Calculated volume per atom and density for crystals of space group I4/mmm

Here we look at 11 crystals of space group I4/mmm. Their volume per atom and density were calculated with PBE in the unnamed plane-wave code and are given in the table. Note for the mean atomic mass: it comes from the formula alone, not from the calculations. PBE usually gives volumes slightly larger than measured ones, and so densities that are slightly too low.

```
crystal,volume per atom (Å³),density (g/cm³),mean atomic mass (u)
Ni2CuO3,9.4,6.7,38.2
ScRu3,15.2,9.5,87.0
Be2TlSi2,16.1,5.8,55.7
Ru2Sn,16.1,11.0,106.9
B3I,16.7,4.0,39.8
Ta,18.1,16.6,180.9
Ge3Se,20.7,5.9,74.2
YSe3,24.1,5.6,81.5
Bi5O2,25.2,10.1,153.8
Na,37.0,1.0,23.0
Sr2V,38.6,3.2,75.4
```

The mean atomic mass and the density mostly rise together here. The tendency does not hold everywhere. Compare Sr2V and Ni2CuO3: the mean atomic mass is 75.4 u for Sr2V and 38.2 u for Ni2CuO3, while the density is 3.2 g/cm³ for Sr2V and 6.7 g/cm³ for Ni2CuO3, so the density of Sr2V is lower. Because density equals the mean atomic mass over the volume per atom, a crystal with heavier atoms can still be the less dense one if those atoms take up enough room. This is what happens for Sr2V, with a volume per atom of 38.6 Å³ against 9.4 Å³ for Ni2CuO3. The tendency does not hold for YSe3 and Ge3Se either. The mean atomic mass is higher for YSe3 (81.5 u) than for Ge3Se (74.2 u), but the density of YSe3 is lower, 5.6 g/cm³ as opposed to 5.9 g/cm³. The atoms of YSe3 are heavier on average, yet each takes up 24.1 Å³, compared with 20.7 Å³ for Ge3Se. Density is the mean atomic mass divided by the volume per atom, and here the difference in volume is large enough to make YSe3 the less dense crystal. Ta has the highest density here, 16.6 g/cm³, while Na has the lowest density, 1.0 g/cm³.